Using PBEsol as implemented in Quantum ESPRESSO 7.5, we computed the density and volume per atom of 14 crystals of space group Cm that contain phosphorus. The table below summarizes these values. No calculation is needed for the mean atomic mass, which follows from the formula of each crystal.

\begin{tabular}{lrrr}
\hline
crystal & density (g/cm³) & mean atomic mass (u) & volume per atom (Å³) \\
\hline
Al5BP3N3 & 2.810 & 23.4 & 13.822 \\
AlB3As2P2 & 3.865 & 33.9 & 14.564 \\
Ga2PN & 5.002 & 46.1 & 15.307 \\
TaNb3As2P2 & 8.538 & 83.9 & 16.324 \\
Al2In4AsPN4 & 5.488 & 56.3 & 17.024 \\
AlGa3As2P2 & 4.343 & 56.0 & 21.410 \\
Ge2SbPO & 4.771 & 62.8 & 21.856 \\
AlGaIn2P4 & 4.116 & 56.3 & 22.708 \\
Ga4In2As3P3 & 4.964 & 68.9 & 23.033 \\
Ga2In4As3P3 & 5.104 & 76.4 & 24.846 \\
Ga3InSb2P2 & 5.163 & 78.7 & 25.304 \\
GaIn3As2P2 & 5.133 & 78.2 & 25.314 \\
Al2GaInSb2P2 & 4.433 & 68.0 & 25.474 \\
In3AsP2 & 5.077 & 80.2 & 26.238 \\
\hline
\end{tabular}

As a rule, though not without exceptions, a higher mean atomic mass goes along with a higher density in this set. The trend does not hold for In3AsP2 and Al2In4AsPN4. Although the mean atomic mass of In3AsP2, 80.2 u, is higher than that of Al2In4AsPN4, 56.3 u, its density is lower, at 5.077 g/cm³ against 5.488 g/cm³. That In3AsP2 is less dense than Al2In4AsPN4 despite its heavier atoms is explained by the room they occupy, 26.238 Å³ per atom against 17.024 Å³. Of the entries, 6 crystals contain aluminium, and their mean density is 4.176 g/cm³, whereas the remaining crystals average 5.469 g/cm³.